Here are 10 crystals with the antifluorite structure with their lattice parameter a, density and band gap. These values come from r2SCAN calculations run in GPAW. The mean atomic mass column needs no calculation at all, since the formula fixes it.

| crystal | a (Å) | density (g/cm³) | mean atomic mass (u) | band gap (eV) |
|---|---|---|---|---|
| Ag2Pb | 6.6414 | 9.6 | 141.0 | 0.000 |
| Li2Te | 6.5291 | 3.4 | 47.2 | 2.942 |
| Hg2Pt | 6.4592 | 14.7 | 198.8 | 0.000 |
| K2O | 6.3610 | 2.4 | 31.4 | 2.271 |
| Li2Se | 6.0071 | 2.8 | 31.0 | 3.478 |
| Al2Ir | 5.8609 | 8.1 | 82.1 | 0.000 |
| Li2S | 5.7138 | 1.6 | 15.3 | 3.878 |
| V2Co | 5.5268 | 6.3 | 53.6 | 0.000 |
| Mg2C | 5.4261 | 2.5 | 20.2 | 1.114 |
| Li2O | 4.6222 | 2.0 | 10.0 | 5.698 |

The series Li2O 5.698 eV, Li2S 3.878 eV, Li2Se 3.478 eV, Li2Te 2.942 eV swaps a single element for the next one down its group, and the band gap decreases every time. On the whole, band gap and mean atomic mass move in opposite directions here. Where the band gap is larger, the mean atomic mass is usually lower. Li2Te and Mg2C go against the trend. The band gap is larger for Li2Te (2.942 eV versus 1.114 eV), but the mean atomic mass of Li2Te (47.2 u) is higher than that of Mg2C (20.2 u). Averaged over the 4 crystals that contain lithium, the band gap comes to 3.999 eV, compared with 0.564 eV for the remaining ones.